For 15 crystals of space group R-3m, we compute the volume per atom, maximum zone-centre phonon frequency without LO shift and minimum optical phonon frequency with SevenNet-l3i5, using SevenNet, and collect the results in the table below. We do not calculate the mean atomic mass. We take it from the formula of each crystal.

```
crystal,volume per atom (Å³),"max. phonon at Γ, no LO shift (cm⁻¹)",min. optical phonon at Γ (cm⁻¹),mean atomic mass (u)
Mg5Zn2O7,9.8,606.75,71.4,26.0
SnSiO4,22.8,1157.79,-116.1,35.1
TiMoN2,10.0,467.88,-110.7,43.0
AlInO2,12.0,567.52,-70.6,43.4
Mg2InN,17.5,408.06,47.9,44.4
TiMo4N5,10.2,570.06,-122.7,50.2
Zr2HfTi2N5,11.2,552.91,78.7,52.7
TiW2B6,8.8,833.94,64.0,53.4
Rh3Si2Se2,15.5,330.93,-124.4,74.7
SrHfP2,22.9,303.51,79.1,82.0
ZrW3C4,11.1,597.45,27.3,86.3
GaPd3BiS2,19.2,306.56,-53.2,94.6
Gd2PSe,24.5,259.57,87.0,106.1
ZnPbTe2,29.4,110.91,-59.6,131.9
Lu4Zn2CuIr,20.2,126.44,45.4,135.8
```

The largest volume per atom we find is that of ZnPbTe2, 29.4 Å³, and the smallest volume per atom is that of TiW2B6, 8.8 Å³. Most crystals follow one pattern here: the larger the volume per atom, the lower the maximum zone-centre phonon frequency without LO shift.

The trend breaks for SnSiO4 and TiMoN2. Although the volume per atom of SnSiO4 is larger (22.8 Å³, compared with 10.0 Å³ for TiMoN2), the maximum zone-centre phonon frequency without LO shift of SnSiO4 is higher (1157.79 cm⁻¹, compared with 467.88 cm⁻¹). Taking the 4 crystals that contain titanium as one group, we obtain a mean volume per atom of 10.1 Å³. The other crystals give 18.6 Å³. We list imaginary phonon frequencies as negative numbers in the table. Whenever one appears, the structure is not stable in the form we give it.